The values in the table are not measured but calculated: maximum atomic spin moments for 7 crystals that contain magnesium, obtained with WC in FLEUR. These calculations start from structures that had already been relaxed with PBEsol. Keep in mind that the mean atomic mass needs no calculation of this kind, since the formula alone fixes it.

```
crystal,structure,mean atomic mass (u),max. spin moment of an atom (μB)
GdMgNi4,F-43m,69.4,6.959
GdMgIr4,F-43m,158.4,6.946
GdMgFe4,F-43m,67.5,6.831
GdMgCo4,F-43m,69.5,6.812
ErMg2,P6_3/mmc,72.0,2.356
MgMn6InC2,Fm-3m,49.3,1.506
LaCeMg2,Heusler,81.9,0.821
```

In this set, no crystal has a maximum atomic spin moment above that of GdMgNi4 (6.959 μB), and none has one below that of LaCeMg2 (0.821 μB). In this table, the mean atomic mass and the maximum atomic spin moment show no clear relation.